The following table holds the mean nearest-neighbour distance and band gap of 8 films with (100) faces that contain oxygen. All values come from calculations with PBE+D3 in CP2K.

| crystal | crystal structure | film | mean nearest-neighbour distance (Å) | band gap (eV) |
|---|---|---|---|---|
| BAsO4(100) | I-4 | 9.0 Å | 1.5221 | 2.94 |
| CsO2(100) | I4/mmm | 8.9 Å | 1.9201 | 0.00 |
| AlNO4(100) | I-4 | 9.2 Å | 1.4160 | 2.74 |
| CuBiTeO(100) | P4/nmm | 6.0 Å | 2.3953 | 0.00 |
| SnO2(100) | rutile | 9.5 Å | 2.0703 | 1.15 |
| LaCuSeO(100) | P4/nmm | 6.1 Å | 2.3495 | 1.00 |
| Al2O3(100) | C2/m | 5.8 Å | 1.7955 | 4.31 |
| Bi2SO2(100) | I4/mmm | 3.8 Å | 2.3047 | 1.56 |

CuBiTeO(100) gives the largest mean nearest-neighbour distance, 2.3953 Å. At the other end, AlNO4(100) gives 1.4160 Å. Sorting by mean nearest-neighbour distance, we find that the band gap mostly falls as the mean nearest-neighbour distance rises.

A comparison of Al2O3(100) and AlNO4(100) runs against this tendency. Al2O3(100) has the larger mean nearest-neighbour distance of the two (1.7955 Å against 1.4160 Å), while its band gap (4.31 eV) is larger than that of AlNO4(100) (2.74 eV). Bi2SO2(100) and CsO2(100) contradict the tendency too. The mean nearest-neighbour distance is 2.3047 Å for Bi2SO2(100) and 1.9201 Å for CsO2(100), so Bi2SO2(100) has the larger mean nearest-neighbour distance, yet the band gap of Bi2SO2(100), at 1.56 eV, is larger than the value of 0.00 eV for CsO2(100).